Maximum atomic spin moment and maximum gap near the Fermi level computed for point defects in crystals that contain oxygen

For 9 point defects in crystals that contain oxygen, the table gives the maximum atomic spin moment and maximum gap near the Fermi level as calculated in VASP 6.6.1 at the LAK level. The crystal structures were relaxed with PBEsol before these calculations.

```
crystal	crystal structure	defect	max. spin moment of an atom (μB)	max. gap near the Fermi level (eV)
NiO	R-3m	Au-doped, cell of 28 atoms	1.59	1.29
GaInCdO4	R3m	In vacancy, cell of 27 atoms	0.47	1.33
ScGaO3	C2/m	16.7% N	0.59	1.73
MnO	R-3m	Mn vacancy, cell of 27 atoms	4.46	1.74
Li3Al2GaO6	C2/m	Pb-doped, cell of 36 atoms	0.21	2.36
SiO2	P2_1	Sb-doped, cell of 36 atoms	0.23	2.68
LiAlO2	R-3m	Pb-doped, +1% biaxial strain in the (0001) plane, cell of 52 atoms	0.29	3.34
LiTaGeO5	C2/c	Ta-on-Ge antisite, cell of 32 atoms	0.33	4.24
Si2CO6	C2	25% B	0.22	6.83
```

The maximum gap near the Fermi level is largest for Si2CO6 with 25% B, at 6.83 eV, and smallest for Au-doped NiO, at 1.29 eV. The maximum atomic spin moment and the maximum gap near the Fermi level tend to move in opposite directions: a larger maximum atomic spin moment usually comes with a smaller maximum gap near the Fermi level. The Ta-on-Ge antisite in LiTaGeO5 and Pb-doped Li3Al2GaO6 run counter to this tendency. The maximum atomic spin moment of the Ta-on-Ge antisite in LiTaGeO5 (0.33 μB) exceeds that of Pb-doped Li3Al2GaO6 (0.21 μB), whereas the maximum gap near the Fermi level of the Ta-on-Ge antisite in LiTaGeO5 (4.24 eV) is larger than that of Pb-doped Li3Al2GaO6 (2.36 eV).